## Computed change in volume per atom and maximum atomic spin moment, point defects in crystals that contain barium

Below are change in volume per atom and maximum atomic spin moment of 11 point defects in crystals that contain barium. All values come from PBEsol calculations run in VASP.

```
crystal,crystal structure,defect,change in volume (%),max. spin moment of an atom (μB)
Ba2ZnWO6,Fm-3m,"V-doped, cell of 40 atoms",-1.436,0.092
BaSrNiWO6,F-43m,"Rb-doped, cell of 40 atoms",-1.214,1.397
BaSrI2F2,P2_1/m,"S-doped, cell of 24 atoms",-0.829,0.383
BaRu2As2,I4/mmm,25% Cr,-0.082,2.190
BaSrTi2O6,P4mm,"N-doped, cell of 30 atoms",0.644,0.428
Ba2MgB2O6,R-3m,12.5% Si,1.353,0.174
BaEuTi2O6,P4/mmm,8.33% N,1.355,6.310
BaFe2PbO6,P4/mmm,8.33% F,1.362,2.855
Ba2TaAlO6,P4/mmm,"Zn-doped, cell of 40 atoms",2.034,0.133
BaCSNCl,P2_1/m,25% As,2.828,0.361
BaO2,I4/mmm,25% F,3.669,0.632
```

No clear link between the maximum atomic spin moment and the change in volume per atom is visible here.